# Crystals with the fluorite structure and their bulk modulus, heat capacity at 300 K and density

PBEsol calculations performed in Quantum ESPRESSO 7.5 provide the bulk modulus, heat capacity at 300 K and density of the 11 crystals with the fluorite structure collected here. Of the quantities in the table, the mean atomic mass alone is fixed by the formula and is not a calculated result.

```
crystal  mean atomic mass (u)  bulk modulus (GPa)  isobaric heat capacity at 300 K (J/(K·mol of atoms))  density (g/cm³)
PtSi2                    83.8              167.88                                                  22.6            8.760
PtGe2                   113.4              132.92                                                  24.7           10.514
NiGe2                    68.0              124.19                                                  24.4            7.432
PdGe2                    83.9              116.07                                                  24.8            7.815
CaF2                     26.0               86.97                                                  22.6            3.260
SrF2                     41.9               72.89                                                  23.3            4.372
CaCl2                    37.0               43.50                                                  25.0            2.536
SrCl2                    52.8               38.13                                                  24.9            3.196
SrBr2                    82.5               31.65                                                  25.5            4.220
BaBr2                    99.0               28.25                                                  25.5            4.475
SrI2                    113.8               24.94                                                  25.9            4.603
```

A higher bulk modulus is, for most entries, accompanied by a lower heat capacity at 300 K. One exception concerns PtGe2 and CaF2. The bulk modulus is higher for PtGe2 (132.92 GPa) than for CaF2 (86.97 GPa), whereas the heat capacity at 300 K is higher for PtGe2 (24.7 J/(K·mol of atoms)) than for CaF2 (22.6 J/(K·mol of atoms)). Along the series NiGe2 124.19 GPa, PdGe2 116.07 GPa, PtGe2 132.92 GPa, which descends one group of the periodic table, the bulk modulus shows no steady trend.